Product of resistivity and mean free path and bulk modulus of crystals that contain cadmium

Values: product of resistivity and mean free path and bulk modulus of 10 crystals that contain cadmium, obtained from PBE calculations run in VASP.

```
crystal     structure  resistivity × mean free path (×10⁻¹⁶ Ω m²)  bulk modulus (GPa)
BaSrCd2       Heusler                                      18.819                  22
SrCd        CsCl type                                      14.987                  24
SrCaCd2       Heusler                                      13.230                  28
CdNi3C          Pm-3m                                      12.110                 185
Li2CdPb       Heusler                                      11.192                  33
In2Cd    antifluorite                                      11.004                  32
CaCd        CsCl type                                      10.987                  32
MgCdAg2       Heusler                                       9.448                  71
CdBi2          P6/mmm                                       9.382                  44
CdAg        CsCl type                                       9.306                  74
```

Where the bulk modulus is higher, the product of resistivity and mean free path tends to be smaller. The trend fails for CdNi3C against CaCd. With the higher bulk modulus (185 GPa against 32 GPa), CdNi3C has the larger product of resistivity and mean free path (12.110 ×10⁻¹⁶ Ω m² against 10.987 ×10⁻¹⁶ Ω m²).

Of all entries, BaSrCd2 has the largest product of resistivity and mean free path, at 18.819 ×10⁻¹⁶ Ω m², while CdAg has the smallest, at 9.306 ×10⁻¹⁶ Ω m². The 3 crystals that contain strontium have a mean product of resistivity and mean free path of 15.679 ×10⁻¹⁶ Ω m², the others one of 10.490 ×10⁻¹⁶ Ω m².